Calculated values of volume per atom, density and lattice parameter b are given for 9 crystals of space group Imma. All calculations were carried out in ABINIT at the PBE level.

| crystal | volume per atom (Å³) | density (g/cm³) | b (Å) |
|---|---|---|---|
| ZrPtS4 | 21.87 | 5.25 | 7.39 |
| CsAlSO | 24.61 | 3.51 | 7.32 |
| HfSnS4 | 24.15 | 4.87 | 7.43 |
| Sn | 28.45 | 6.93 | 6.11 |
| SrHfO3 | 13.89 | 7.51 | 8.18 |
| SrSnO3 | 13.71 | 6.16 | 8.14 |
| ZrSnS4 | 24.48 | 3.82 | 7.43 |
| TiSnS4 | 22.56 | 3.62 | 7.44 |
| BaSrI2F2 | 31.34 | 4.56 | 6.27 |

A tendency is seen for the volume per atom to be smaller where the lattice parameter b is larger. Against this tendency, the volume per atom of HfSnS4 (24.15 Å³) is larger than that of ZrPtS4 (21.87 Å³), even though the lattice parameter b of HfSnS4 (7.43 Å) is larger than that of ZrPtS4 (7.39 Å).